For 8 films with (10-10) faces that contain silver, the table gives the mean nearest-neighbour distance and surface energy as obtained from r2SCAN calculations carried out with VASP 6.6.1.

| crystal | crystal structure | film | mean nearest-neighbour distance (Å) | surface energy (J/m²) |
|---|---|---|---|---|
| SrAg4Sb2(10-10) | R-3m | 4.1 Å | 2.8056 | 0.8 |
| InAg3(10-10) | P-3m1 | 5.2 Å | 2.8202 | 0.6 |
| AgPtBi2(10-10) | P-3m1 | 3.8 Å | 2.7813 | 0.5 |
| MgAl2AgAu2(10-10) | P-3m1 | 11.6 Å | 2.6390 | 1.2 |
| KAgBr2(10-10) | P-3m1 | 14.7 Å | 2.9457 | 0.2 |
| InAgO2(10-10) | R-3m | 5.7 Å | 2.0356 | 1.4 |
| ScAgGe(10-10) | P-62m | 7.9 Å | 2.6804 | 1.4 |
| Cu2Ag(10-10) | P-3m1 | 11.7 Å | 2.5166 | 1.1 |

If the crystals are compared in pairs, the one with the larger mean nearest-neighbour distance mostly has the lower surface energy. ScAgGe(10-10) and Cu2Ag(10-10) go against this trend. ScAgGe(10-10) has the larger mean nearest-neighbour distance of the two (2.6804 Å against 2.5166 Å), yet its surface energy, 1.4 J/m², is higher than that of Cu2Ag(10-10), 1.1 J/m². Of the crystals listed, KAgBr2(10-10) has the largest mean nearest-neighbour distance, 2.9457 Å, and InAgO2(10-10) the smallest, 2.0356 Å.